Here we look at 14 point defects in crystals that contain tungsten. For each one the table gives defect formation energy, density of states near the Fermi level and maximum shift of a host atom, calculated with r2SCAN using the unnamed plane-wave code.

```
crystal    crystal structure                                                     defect  defect formation energy (eV)  DOS within 0.4 eV of the Fermi level (states/eV per atom)  max. shift of a host atom (Å)
HfTi5W2C8               C2/m                 Ti vacancy (site 1 of 3), cell of 31 atoms                          7.11                                                      0.263                           0.10
WP2                     C2/m                           P interstitial, cell of 37 atoms                          5.14                                                      0.289                           0.92
Nb5W2                 I4/mmm                                W vacancy, cell of 34 atoms                          3.81                                                      1.039                           0.08
WMo                     C2/m         W vacancy (next to 2 Mo and 6 W), cell of 23 atoms                          3.52                                                      0.539                           0.04
Al2WMo5                P-4m2                                W vacancy, cell of 31 atoms                          3.43                                                      0.517                           0.09
TaWC                    P3m1                                W vacancy, cell of 26 atoms                          3.06                                                      0.342                           0.10
HfWCN                   P3m1                                C vacancy, cell of 35 atoms                          2.54                                                      0.377                           0.04
W4Si5Ge3                Amm2  Si vacancy (next to 1 Ge, 4 Si and 5 W), cell of 23 atoms                          2.50                                                      0.315                           0.19
WB4                     Immm                           H interstitial, cell of 41 atoms                          1.59                                                      0.100                           0.11
WGe2                  I4/mmm                           H interstitial, cell of 49 atoms                          1.28                                                      0.218                           0.17
TiIr2WO8                Immm                               Ir vacancy, cell of 23 atoms                          1.21                                                      0.346                           0.26
WMoC                P2_12_12         C vacancy (next to 4 Mo and 2 W), cell of 23 atoms                          0.92                                                      0.507                           0.06
NbWMo                   P3m1                         W-on-Nb antisite, cell of 27 atoms                          0.14                                                      0.444                           0.02
WMo8                  I4/mmm  W-on-Mo antisite (next to 6 Mo and 2 W), cell of 27 atoms                          0.01                                                      0.575                           0.00
```

The density of states near the Fermi level is highest for the W vacancy in Nb5W2 (1.039 states/eV per atom) and lowest for the H interstitial in WB4 (0.100 states/eV per atom). The maximum shift of a host atom and the density of states near the Fermi level tend to move in opposite directions. A crystal with a larger maximum shift of a host atom usually has a lower density of states near the Fermi level. The W vacancy in Nb5W2 and the W-on-Nb antisite in NbWMo go against this tendency. The W vacancy in Nb5W2 has the larger maximum shift of a host atom of the two (0.08 Å and 0.02 Å), but its density of states near the Fermi level of 1.039 states/eV per atom is higher than that of the W-on-Nb antisite in NbWMo, which is 0.444 states/eV per atom.

All defects here carry no charge, and their energies refer to atoms exchanged with the pure elements.